The table lists the volume per atom, formation energy and band gap of 11 crystals that contain tin. All values come from calculations with RPBE+D3 in VASP 6.6.1.

```
crystal,structure,volume per atom (Å³),formation energy (eV/atom),band gap (eV)
SnO2,P6_222,23.3,-1.18,1.86
SnO2,P3_221,17.4,-1.28,1.83
MgSnP,P4/nmm,22.5,-0.33,0.00
SnSiO4,C2,17.8,-1.96,2.59
SrSnP,P4/nmm,29.4,-0.76,0.00
ZnSnN2,P-6m2,15.1,0.79,0.00
SnO2,C222_1,22.3,-1.21,2.07
Si2GeSnO8,P1,16.9,-2.03,3.08
LiSnP,P4/nmm,22.1,-0.08,0.00
Cu2ZnSnSe4,I-4,23.1,-0.39,0.00
ZnCdSn2O6,R3,12.7,-1.49,1.20
```

- The formation energy and the band gap mostly run in opposite directions: a higher formation energy usually comes with a smaller band gap.
- Against the trend, the band gap of SnO2 (P6_222) is larger than that of ZnCdSn2O6, 1.86 eV against 1.20 eV, although its formation energy is higher, -1.18 eV/atom against -1.49 eV/atom.
- No crystal here exceeds ZnSnN2 in formation energy (0.79 eV/atom), and none falls below Si2GeSnO8 (-2.03 eV/atom).
- A mean formation energy of -1.52 eV/atom holds for the 6 crystals that contain oxygen, against -0.15 eV/atom for the rest.